Using rSCAN as implemented in GPAW 26.7.0, the density of states near the Fermi level, mean nearest-neighbour distance and lattice parameter c were calculated for 14 crystals of the WC type. The results are shown below.

```
crystal  DOS within 0.2 eV of the Fermi level (states/eV per atom)  mean nearest-neighbour distance (Å)   c (Å)
CrC                                                          0.300                                2.026  2.6033
SiC                                                          0.261                                2.081  2.5487
WN                                                           0.497                                2.189  2.8903
NbN                                                          0.089                                2.223  2.8657
TaN                                                          0.027                                2.224  2.8824
MoP                                                          0.381                                2.453  3.1791
WP                                                           0.372                                2.457  3.1931
RuSi                                                         0.580                                2.462  3.5821
TaP                                                          0.141                                2.532  3.3151
AlRu                                                         0.457                                2.547  3.8593
CuRu                                                         1.208                                2.616  4.3299
TaAs                                                         0.142                                2.617  3.4510
TiAl                                                         1.167                                2.843  4.6211
ZrHf                                                         0.759                                3.153  5.0953
```

The density of states near the Fermi level ranges from 0.027 states/eV per atom for TaN up to 1.208 states/eV per atom for CuRu. If we order the crystals by density of states near the Fermi level, the lattice parameter c mostly increases along the list as well. A case that runs against it is WN, whose density of states near the Fermi level of 0.497 states/eV per atom exceeds the 0.142 states/eV per atom of TaAs, while its lattice parameter c of 2.8903 Å is smaller than the value for TaAs, 3.4510 Å. Going down the group, the density of states near the Fermi level rises at each step: TaN 0.027 states/eV per atom, TaP 0.141 states/eV per atom, TaAs 0.142 states/eV per atom.